The following table reports calculated values of the change in volume per atom and gap between filled and empty levels for 6 selenium-doped crystals that contain fluorine, obtained at the PBEsol level in GPAW.

| crystal | crystal structure | defect | change in volume (%) | gap between filled and empty levels (eV) |
|---|---|---|---|---|
| SrF2 | fluorite | Se-doped, cell of 24 atoms | 7.9 | 0.00 |
| KIF4 | I4/mcm | Se-doped, cell of 24 atoms | -2.1 | 1.05 |
| SrClF | P4/nmm | Se-doped, cell of 24 atoms | 1.7 | 0.24 |
| CsBrF4 | Immm | Se-doped, cell of 24 atoms | -0.3 | 1.05 |
| PH4F | P6_3mc | Se-doped, cell of 36 atoms | 7.6 | 0.00 |
| Ba2BrClF2 | P4mm | Se-doped, cell of 24 atoms | 1.3 | 0.20 |

Of the crystals in the table, Se-doped SrF2 has the largest change in volume per atom, at 7.9 %, while Se-doped KIF4 has the smallest, at -2.1 %. The data suggest that the change in volume per atom is generally smaller in crystals whose gap between filled and empty levels is larger. One pair that goes against it is Se-doped SrClF and Se-doped Ba2BrClF2. Although Se-doped SrClF has the larger gap between filled and empty levels, 0.24 eV compared with 0.20 eV, its change in volume per atom of 1.7 % is larger than the 1.3 % of Se-doped Ba2BrClF2.